## Results for crystals of space group I-4m2: product of resistivity and mean free path, basal-plane Drude plasma energy and lattice parameter a

The table lists the product of resistivity and mean free path, basal-plane Drude plasma energy and lattice parameter a of 14 crystals of space group I-4m2, which we calculate with PBE in VASP 6.6.1.

```
crystal,resistivity × mean free path (×10⁻¹⁶ Ω m²),basal-plane Drude plasma energy (eV),a (Å)
FeCoNi2,7.314,5.748,3.5709
FeCoPd2,8.476,5.568,3.7962
FeCoPt2,9.402,4.812,3.7960
ZrNiPtSi2,10.541,4.081,3.8619
TiNiRuSi2,11.577,3.613,3.7685
ZrNiRuSi2,12.601,3.838,3.8355
TiPtRuSi2,12.620,3.733,3.9451
ZrPdRuSi2,12.797,4.055,3.9521
TiAlN,13.155,3.370,4.2118
ZrPtRuSi2,13.289,4.201,3.9762
TiSiN,13.504,3.176,4.4352
ZrCoRuSi2,13.639,3.697,3.9013
ZrNiMoSi2,15.215,2.535,3.8132
TiMoN,17.871,2.988,4.2464
```

We see product of resistivity and mean free path and basal-plane Drude plasma energy move in opposite directions in most rows: a crystal with a larger product of resistivity and mean free path usually has a lower basal-plane Drude plasma energy. The tendency does not hold for ZrPtRuSi2 and TiNiRuSi2. Although ZrPtRuSi2 has the larger product of resistivity and mean free path of the two, 13.289 ×10⁻¹⁶ Ω m² against 11.577 ×10⁻¹⁶ Ω m², its basal-plane Drude plasma energy of 4.201 eV is higher than the 3.613 eV of TiNiRuSi2.

Calculations of this kind do not show whether all of these crystals can be made, and some exist only on paper.